## Values of electron affinity and minimum direct gap for a set of films that contain phosphorus

We look at 12 films that contain phosphorus in this table. The columns hold the electron affinity and minimum direct gap. Every value was calculated with GPAW 26.7.0 using HSE06@PBE. The crystal structures were relaxed beforehand, with PBEsol.

```
crystal	crystal structure	film	electron affinity (eV)	minimum direct gap (eV)
AlP(11-20)	wurtzite	13.5 Å	3.705	2.640
Al2AsP(11-20)	R3m	3.9 Å	3.420	2.980
GaAlP2(100)	Pmn2_1	7.7 Å	3.566	2.597
Al2SbP(11-20)	P3m1	8.2 Å	3.585	1.826
AlGa2In3As3P3(010)	Cm	12.2 Å	3.761	1.801
AlIn2SbP2(100)	Imm2	10.5 Å	3.970	1.607
In2PN(110)	–	8 Å, N at the surface	5.075	0.323
Ga3As2P(100)	I-4m2	7.9 Å	3.755	2.076
Al2GaIn2P5(010)	Cm	7.9 Å	3.838	2.364
Cd2PI(11-20)	P3m1	6.5 Å	3.544	2.284
GaInAsP(010)	Cm	10.2 Å	3.946	1.767
AlInP2(010)	Cm	8.0 Å	3.432	2.536
```

Now compare electron affinity and minimum direct gap. Crystals with a larger electron affinity mostly have a smaller minimum direct gap. This is a tendency, not a strict rule. Here is a case that breaks the rule. AlP(11-20) has an electron affinity of 3.705 eV, Cd2PI(11-20) one of 3.544 eV. So the electron affinity is larger for AlP(11-20). Its minimum direct gap is 2.640 eV, though, and that is larger than 2.284 eV for Cd2PI(11-20). Which crystal has the largest minimum direct gap? It is Al2AsP(11-20), at 2.980 eV. The smallest belongs to In2PN(110), at 0.323 eV.